We calculated the volume per atom, Fermi velocity, density of states near the Fermi level and formation energy of 8 crystals that contain titanium with PBE, using VASP 6.6.1. The results are summarized in the table.

| crystal | volume per atom (Å³) | mean Fermi velocity (×10⁵ m/s) | DOS within 0.2 eV of the Fermi level (states/eV per atom) | formation energy (eV/atom) |
|---|---|---|---|---|
| HfTiC2 (R-3m) | 11.39 | 5.79 | 0.15 | -0.908 |
| Ti2ZnPt (P4mm) | 15.78 | 3.19 | 0.62 | -0.537 |
| TiPd (Pmma) | 15.72 | 2.82 | 1.22 | -0.537 |
| Ti2ZnPt (P4/mmm) | 15.76 | 2.78 | 1.04 | -0.518 |
| Ti2AlGa (P4/mmm) | 15.98 | 3.51 | 0.81 | -0.437 |
| Ti2ZnPd (P4/mmm) | 15.77 | 2.59 | 1.11 | -0.330 |
| TiAl2Ag (P-6m2) | 16.63 | 3.70 | 0.51 | -0.220 |
| TiGa3 (P4/mmm) | 17.33 | 4.45 | 0.67 | -0.153 |

In most cases, a crystal whose volume per atom is larger also has a higher formation energy. Compare Ti2ZnPt (P4mm) with Ti2ZnPt (P4/mmm): the volume per atom is 15.78 Å³ for Ti2ZnPt (P4mm) and 15.76 Å³ for Ti2ZnPt (P4/mmm), so Ti2ZnPt (P4mm) has the larger volume per atom. Its formation energy, however, is lower, -0.537 eV/atom against -0.518 eV/atom.